What follows is a table of 6 films with (10-10) faces together with their mean nearest-neighbour distance, maximum atomic spin moment and work function. The values are not measured but calculated, using PBEsol as implemented in GPAW 26.7.0.

```
crystal,crystal structure,film,mean nearest-neighbour distance (Å),max. spin moment of an atom (μB),work function (eV)
MnBi(10-10),NiAs type,3.7 Å,2.751,3.41,4.2
CrPtBiSb(10-10),–,"7 Å, Bi at the surface",2.699,2.96,4.4
CrPtSb2(10-10),–,"7 Å, Sb at the surface",2.680,2.93,4.7
FeCo(10-10),R-3m,5.0 Å,2.405,2.79,4.6
FeGe(10-10),P6/mmm,15.6 Å,2.418,1.70,4.6
VPtSi(10-10),P6_3/mmc,3.6 Å,2.461,0.00,4.9
```

The maximum atomic spin moment and the mean nearest-neighbour distance tend to go together: where the maximum atomic spin moment is larger, the mean nearest-neighbour distance is mostly larger as well. A departure from this tendency is seen for FeCo(10-10) and VPtSi(10-10). Of the two, FeCo(10-10) has the larger maximum atomic spin moment, 2.79 μB compared with 0.00 μB, whereas its mean nearest-neighbour distance, 2.405 Å, is smaller than the 2.461 Å of VPtSi(10-10). The mean nearest-neighbour distances range from 2.405 Å for FeCo(10-10) up to 2.751 Å for MnBi(10-10).